Given: the substitution energy and gap between filled and empty levels of 10 selenium-doped crystals that contain oxygen, as calculated with r2SCAN in VASP.

```
crystal   crystal structure                      defect  substitution energy (eV)  gap between filled and empty levels (eV)
MgO2                   Pa-3  Se-doped, cell of 48 atoms                       3.5                                      3.46
Si3Bi2O9             P6_3/m  Se-doped, cell of 28 atoms                       5.1                                      3.43
ZnWO4                  P2/c  Se-doped, cell of 24 atoms                       4.2                                      2.67
PbTiO3                 P4mm  Se-doped, cell of 40 atoms                       8.5                                      2.47
GeO2               P4_2/mnm  Se-doped, cell of 48 atoms                       5.3                                      2.15
TiO2                   Pnma  Se-doped, cell of 24 atoms                       5.0                                      1.71
ZnGa2O4              spinel  Se-doped, cell of 28 atoms                       4.9                                      1.65
SrTiO3               I4/mcm  Se-doped, cell of 40 atoms                       9.6                                      1.24
KNbO3                  P4mm  Se-doped, cell of 40 atoms                       5.5                                      1.03
Y3BiO3                 C2/m  Se-doped, cell of 28 atoms                       3.6                                      0.46
```

The gap between filled and empty levels ranges from 0.46 eV for Se-doped Y3BiO3 to 3.46 eV for Se-doped MgO2. Sorting by gap between filled and empty levels does not sort the crystals by substitution energy in any clear way.

The defects are neutral, and their energies are for atoms exchanged with the pure elements.